## Computed formation energy, density and mean nearest-neighbour distance across crystals that contain tungsten

For 7 crystals that contain tungsten, the formation energy, density and mean nearest-neighbour distance shown below come from calculations with LDA, run in SIESTA 5.4.2. The column for mean atomic mass is the exception here: it is read off the formula, not computed.

| crystal | structure | formation energy (eV/atom) | mean atomic mass (u) | density (g/cm³) | mean nearest-neighbour distance (Å) |
|---|---|---|---|---|---|
| FeW3 | Fm-3m | 0.1620 | 152 | 17.597 | 2.6502 |
| WSiGe | I4mm | -0.1833 | 95 | 11.253 | 2.6178 |
| VW3S8 | Imm2 | -1.2092 | 72 | 7.176 | 2.3669 |
| NbW2MoS8 | P-6m2 | -1.1802 | 68 | 6.545 | 2.4071 |
| Zr2TiWSi4 | Pmm2 | -0.4801 | 66 | 6.863 | 2.5701 |
| WMoS6 | P4/mmm | -0.2155 | 59 | 3.990 | 2.3040 |
| W2Si3C5 | I-4m2 | 0.1822 | 51 | 7.555 | 1.9191 |

Where the mean nearest-neighbour distance is larger, the mean atomic mass is mostly higher too. Zr2TiWSi4 and VW3S8 go against this tendency. Zr2TiWSi4 has the larger mean nearest-neighbour distance (2.5701 Å against 2.3669 Å), yet its mean atomic mass is lower than that of VW3S8: 66 u compared with 72 u. Looking at mean nearest-neighbour distance alone, FeW3 leads with 2.6502 Å, and W2Si3C5 trails with 1.9191 Å.